This table holds calculated values, not measured ones: the density and volume per atom of 8 crystals that contain titanium, obtained with PBE+D3(BJ) in GPAW 26.7.0. I did not calculate the mean atomic mass. It comes directly from the chemical formula.

| crystal | structure | density (g/cm³) | mean atomic mass (u) | volume per atom (Å³) |
|---|---|---|---|---|
| Ti3AlC | Pm-3m | 4.29 | 37 | 14.12 |
| TiSe | CsCl type | 6.74 | 63 | 15.62 |
| TiSi | Cmmm | 4.53 | 38 | 13.91 |
| TiSi2 | P6/mmm | 4.26 | 35 | 13.53 |
| BaTiO3 | P4mm | 5.93 | 47 | 13.05 |
| TiTe2 | CdI2 type | 6.71 | 101 | 25.02 |
| TiS2 | CdI2 type | 3.46 | 37 | 17.89 |
| TiC | rock salt | 5.02 | 30 | 9.90 |

I find the highest density for TiSe, 6.74 g/cm³, and the lowest for TiS2, 3.46 g/cm³. As a tendency, the mean atomic mass and the density rise together in this table. TiS2 and TiC go against this: with 37 u against 30 u, TiS2 has the higher mean atomic mass, while its density (3.46 g/cm³) is lower than that of TiC (5.02 g/cm³). Compared with TiC, TiS2 has the heavier atoms and still the lower density, because its volume per atom of 17.89 Å³ exceeds the 9.90 Å³ of TiC.